Using SIESTA 5.4.2 at the vdW-DF-cx level, the elastic constant C12, Poisson's ratio, shear modulus and lattice parameter a were worked out for 6 crystals of space group F-43m, as the table shows.

| crystal | C12 (GPa) | Poisson's ratio | shear modulus (GPa) | a (Å) |
|---|---|---|---|---|
| Li2InAg | 45.83 | 0.31 | 22.06 | 6.57 |
| Li2InNi | 53.13 | 0.30 | 29.24 | 6.20 |
| Li2InPt | 72.83 | 0.36 | 25.11 | 6.37 |
| LiZrAlPd | 92.55 | 0.26 | 71.06 | 6.34 |
| LiTiAlPd | 93.60 | 0.24 | 75.05 | 6.13 |
| LiHfAlPd | 97.51 | 0.26 | 71.54 | 6.30 |

Among these crystals, LiTiAlPd had the highest shear modulus, at 75.05 GPa, and Li2InAg the lowest, at 22.06 GPa. Broadly, the crystals with the higher shear moduli were those with the lower Poisson's ratios. One exception was Li2InPt compared with Li2InAg. Its shear modulus was higher, at 25.11 GPa versus 22.06 GPa, but its Poisson's ratio, at 0.36, was higher than the 0.31 of Li2InAg. Among the 3 crystals that contain indium, the shear modulus averaged 25.47 GPa, against 72.55 GPa among the rest. Down the group, the shear modulus followed no single direction, as the series LiTiAlPd 75.05 GPa, LiZrAlPd 71.06 GPa, LiHfAlPd 71.54 GPa shows.